## Bulk modulus and formation energy of crystals that contain carbon

This table covers 15 crystals that contain carbon. Its columns give the bulk modulus and formation energy. The numbers come from PET-OMat-S calculations run in UPET 0.3.1.

| crystal | structure | bulk modulus (GPa) | formation energy (eV/atom) |
|---|---|---|---|
| Ta3Nb3C2N4 | C2 | 283.2 | -0.845 |
| ZrTi2CN2 | I4mm | 245.2 | -1.482 |
| ZrHf2CN2 | C2/m | 237.9 | -1.584 |
| Zr7HfC3N5 | Cm | 234.1 | -1.527 |
| ZrHf2BCN | Pm | 205.7 | -1.147 |
| TaVC2 | R3m | 198.9 | 0.021 |
| Hf2Nb4B4C | C2 | 196.4 | -0.582 |
| NbC | zinc blende | 193.9 | 0.028 |
| V2GaC | R3m | 162.4 | -0.522 |
| CrMoC2S2 | P2/m | 125.7 | 0.522 |
| Si5C | Imm2 | 109.9 | 0.119 |
| Si5C | I-4m2 | 108.6 | 0.214 |
| MgZr4AlC2 | P-6m2 | 96.0 | -0.604 |
| Sc3InC | Pm-3m | 95.1 | -0.696 |
| Na6SeC | R-3m | 9.7 | 0.137 |

The bulk modulus and the formation energy tend to move in opposite directions. Where the bulk modulus is higher, the formation energy is usually lower. A few crystals may not follow this. Take NbC and Sc3InC as a counterexample. Their bulk modulus values are 193.9 GPa and 95.1 GPa. Their formation energy values are 0.028 eV/atom and -0.696 eV/atom. So NbC has the higher bulk modulus, but its formation energy is higher. The table contains 5 crystals that contain nitrogen. For these, the mean formation energy comes to -1.317 eV/atom. For all others it comes to -0.136 eV/atom. Not every crystal here has been made. Some exist only on paper, and calculations of this kind cannot tell us which ones can be.